Computed shear modulus and density: crystals of space group P-43m

We calculated the shear modulus and density for 15 crystals of space group P-43m and collected the results in the table below. The method was PBEsol, and the program was VASP 6.6.1.

| crystal | shear modulus (GPa) | density (g/cm³) |
|---|---|---|
| Li4Al3GaC4 | 135 | 3.191 |
| K4SnO4 | 3 | 3.295 |
| CuAg3I4 | 8 | 5.890 |
| Mg3ZnSe4 | 17 | 3.742 |
| ZnCd3Se4 | 18 | 5.593 |
| Nb4Fe4Sb3As | 90 | 8.681 |
| Be4Se3S | 56 | 3.907 |
| B4P3N | 185 | 3.108 |
| Ga4Sb3As | 33 | 5.518 |
| ZrTi3Pd4Sn4 | 55 | 7.991 |
| Be4Te3Se | 43 | 4.979 |
| Ga3AlN4 | 109 | 5.446 |
| Cu4Br3Cl | 12 | 5.238 |
| NbV3Fe4Sb4 | 65 | 8.269 |
| Mg4TeSe3 | 14 | 3.443 |

We also compared the density with the shear modulus, but in this table the two showed no clear relation. The density was highest for Nb4Fe4Sb3As at 8.681 g/cm³ and lowest for B4P3N at 3.108 g/cm³.

We split the table into two groups. The 3 crystals that contain antimony had a mean density of 7.489 g/cm³, and the rest had a mean of 4.652 g/cm³. A close look at Ga4Sb3As and Ga3AlN4 was useful. Their density was almost equal, 5.518 g/cm³ and 5.446 g/cm³, yet the shear modulus was 33 GPa for Ga4Sb3As and 109 GPa for Ga3AlN4.